**Crystals of space group Pbca: computed lattice parameter a, formation energy and density**

Listed are 6 crystals of space group Pbca with their lattice parameter a, formation energy and density, all calculated with PBEsol as implemented in GPAW.

```
crystal  a (Å)  formation energy (eV/atom)  density (g/cm³)
HfO2      5.16                       -3.56           10.142
ZnBi      6.37                        0.13            8.724
CdAs      5.95                       -0.04            6.703
SnO2      5.48                       -1.71            6.589
PdS2      5.47                       -0.33            5.054
TiO2      5.13                       -3.10            4.133
```

Among these crystals, the largest lattice parameter a belongs to ZnBi and the smallest lattice parameter a to TiO2. Crystals with a larger lattice parameter a mostly have a higher formation energy as well, though not without exception. Compare HfO2 with TiO2: the lattice parameter a is 5.16 Å against 5.13 Å, while the formation energy is -3.56 eV/atom against -3.10 eV/atom, so the formation energy of HfO2 is lower despite its larger lattice parameter a. The 3 crystals that contain oxygen have a mean lattice parameter a of 5.26 Å, the others one of 5.93 Å.